Listed below are 11 films with (110) faces with their density of states near the Fermi level and work function. These are calculated values, obtained with AM05 in SIESTA 5.4.2. The structures were not relaxed in these calculations but had been relaxed with PBE before.

| crystal | crystal structure | film | DOS within 0.2 eV of the Fermi level (states/eV per atom) | work function (eV) |
|---|---|---|---|---|
| FeNi2(110) | I4/mmm | 3.6 Å | 1.230 | 4.45 |
| FePd(110) | P4/mmm | 3.8 Å | 1.097 | 4.43 |
| Mn3Zn2Al(110) | P4/mmm | 7.8 Å | 0.926 | 3.91 |
| MnGa(110) | P4/mmm | 7.7 Å | 0.923 | 4.33 |
| LuAu(110) | CsCl type | 10.0 Å | 0.657 | 3.03 |
| NiSiGe(110) | half-Heusler | 5.9 Å | 0.557 | 4.72 |
| In2TeSe(110) | P4/mmm | 15.3 Å | 0.516 | 4.24 |
| TiSiGe(110) | F222 | 6.4 Å | 0.505 | 4.52 |
| SrAg2(110) | Imma | 10.3 Å | 0.450 | 2.65 |
| TiSnTe4(110) | Imma | 5.7 Å | 0.361 | 4.75 |
| Zr2CN(110) | P4/mmm | 7.0 Å | 0.286 | 2.75 |

At 1.230 states/eV per atom, the density of states near the Fermi level of FeNi2(110) is the highest in the table. That of Zr2CN(110), at 0.286 states/eV per atom, is the lowest. I see no clear relation between the density of states near the Fermi level and the work function in this table.